**Screening of films that contain selenium: electron affinity, band gap and surface energy**

The table below lists the electron affinity, band gap and surface energy of 16 films that contain selenium, calculated with PBEsol in Quantum ESPRESSO 7.5.

```
crystal            crystal structure    film  electron affinity (eV)  band gap (eV)  surface energy (J/m²)
MgZnSeS(11-20)                  P3m1   7.9 Å                     3.5            2.6                  0.375
MgZn3Se2S2(11-20)               P3m1   9.8 Å                     3.6            2.2                  0.373
Zn2CdSe3(11-20)                 P3m1   4.1 Å                     3.6            2.2                  0.295
Zn5TeSe2S2(100)                 Imm2   4.0 Å                     3.3            1.9                  0.337
ZnCd3Se2S2(010)                   Cm   8.3 Å                     4.2            1.8                  0.339
Mg2ZnHgSe4(010)                   Cm   8.4 Å                     4.2            1.8                  0.328
Hg2SeS(11-20)                   P3m1   4.3 Å                     4.1            1.4                  0.140
MgHgTeSe(11-20)                  R3m   8.9 Å                     4.2            1.2                  0.258
Cd3SeS2(010)                    Imm2  12.6 Å                     4.6            1.2                  0.425
Pb5Te2Se2S(010)                  R3m   8.8 Å                     3.8            1.0                  0.343
GePb4Te4Se(11-20)                R3m   4.4 Å                     3.7            1.0                  0.251
Pb6SeS5(10-10)                 P-3m1  10.9 Å                     4.1            0.7                  0.469
MgCdSe2(11-20)                  R-3m   7.9 Å                     4.5            0.6                  0.610
Sc2GeTe2Se2(100)                Imm2   5.6 Å                     4.2            0.5                  0.214
Te5Se(100)                        C2   5.9 Å                     5.0            0.3                  0.354
InCuSe2(11-20)                   R3m   6.1 Å                     4.6            0.2                  0.379
```

Crystals with a larger electron affinity tend to have a smaller band gap, although the trend is not without exceptions. One departure from the trend concerns ZnCd3Se2S2(010) and GePb4Te4Se(11-20). With 4.2 eV against 3.7 eV, ZnCd3Se2S2(010) has the larger electron affinity, but its band gap (1.8 eV) is larger than that of GePb4Te4Se(11-20) (1.0 eV). Taking separately the 6 crystals that contain zinc, one finds a mean electron affinity of 3.7 eV for them and of 4.3 eV for the rest.